## Calculated maximum shift of a host atom, gap between filled and empty levels and defect formation energy of magnesium interstitials

The table below lists the maximum shift of a host atom, gap between filled and empty levels and defect formation energy I have calculated so far for 12 magnesium interstitials, using PBE in VASP 6.6.1.

```
crystal	crystal structure	defect	max. shift of a host atom (Å)	gap between filled and empty levels (eV)	defect formation energy (eV)
Mg3MnTe4	P-4m2	Mg interstitial, cell of 33 atoms	3.4	0.130	0.7
MgZnSeS	P3m1	Mg interstitial, cell of 37 atoms	2.6	0.034	1.1
Mg2Cd3Te5	R3m	Mg interstitial, cell of 31 atoms	2.1	0.398	1.3
CaMgC4	Cm	Mg interstitial, cell of 25 atoms	0.9	0.000	1.6
MgZn2O3	P3m1	Mg interstitial, +0.75% biaxial strain in the (0001) plane, cell of 25 atoms	2.4	0.000	1.7
MgZnO2	P3m1	Mg interstitial, cell of 33 atoms	1.7	0.674	1.8
Mg2TeS	P-4m2	Mg interstitial, cell of 33 atoms	0.9	0.358	1.9
MgZn2SeS2	P3m1	Mg interstitial, cell of 25 atoms	2.7	0.290	2.0
MgZnSe2	P3m1	Mg interstitial, cell of 37 atoms	0.2	0.000	2.3
MgCl2	P4_2/mnm	Mg interstitial, −1% biaxial strain in the (001) plane, cell of 25 atoms	1.7	1.779	3.0
Mg2SeS	F-43m	Mg interstitial, cell of 33 atoms	0.2	0.000	3.4
MgSiN2	Pna2_1	Mg interstitial, cell of 33 atoms	1.6	1.728	7.4
```

As far as these results go, there is no clear link between defect formation energy and gap between filled and empty levels.

Each defect here is neutral, and its energy assumes that atoms are exchanged with the pure elements.